The following table contains calculated outward shift of the neighbours and gap between filled and empty levels for 15 point defects in crystals that contain oxygen. The calculations were done with PBEsol in the unnamed code.

| crystal | crystal structure | defect | mean outward shift of neighbours (Å) | gap between filled and empty levels (eV) |
|---|---|---|---|---|
| CdO | P4_2/mnm | O vacancy, cell of 31 atoms | -0.23 | 1.034 |
| CaSO4 | Pmn2_1 | O vacancy (site 1 of 3), cell of 23 atoms | -0.19 | 5.245 |
| AlInO3 | P6_3/mmc | Al-on-In antisite, cell of 40 atoms | -0.18 | 2.232 |
| ZrHfO4 | P-4m2 | Hf-on-Zr antisite, cell of 48 atoms | -0.01 | 4.254 |
| WMoO6 | Pc | O vacancy (site 1 of 6), cell of 31 atoms | 0.06 | 0.000 |
| Si3GeO8 | Immm | Ge-on-Si antisite (site 2 of 2), cell of 48 atoms | 0.07 | 3.784 |
| Li4Cd2SiGeO8 | Pm | O vacancy (site 4 of 6), cell of 31 atoms | 0.09 | 2.478 |
| ZnAl3GaCdO8 | R3m | Zn-on-Al antisite, cell of 28 atoms | 0.10 | 0.000 |
| Li6PBrO5 | F-43m | O vacancy (6-fold site), cell of 51 atoms | 0.11 | 2.172 |
| NaLaZr2O6 | Imm2 | Na-on-La antisite, cell of 40 atoms | 0.12 | 0.000 |
| InGaZnO4 | Imma | In-on-Ga antisite, cell of 28 atoms | 0.13 | 1.639 |
| AlGa3O6 | R3 | Ga vacancy (site 2 of 3), cell of 39 atoms | 0.14 | 0.000 |
| MgZnO2 | Cm | Zn vacancy (site 1 of 4), cell of 31 atoms | 0.20 | 0.000 |
| ZrO2 | Pca2_1 | Zr vacancy, cell of 23 atoms | 0.26 | 0.000 |
| Nb2O5 | Pbam | O vacancy (site 3 of 3), cell of 27 atoms | 0.49 | 0.000 |

Looking at the outward shifts of the neighbours and gaps between filled and empty levels together, a larger outward shift of the neighbours is mostly accompanied by a smaller gap between filled and empty levels. The tendency does not hold for the Ge-on-Si antisite in Si3GeO8 and the O vacancy in CdO. The outward shift of the neighbours of the Ge-on-Si antisite in Si3GeO8 is larger (0.07 Å, against -0.23 Å for the O vacancy in CdO). Its gap between filled and empty levels is larger (3.784 eV, against 1.034 eV).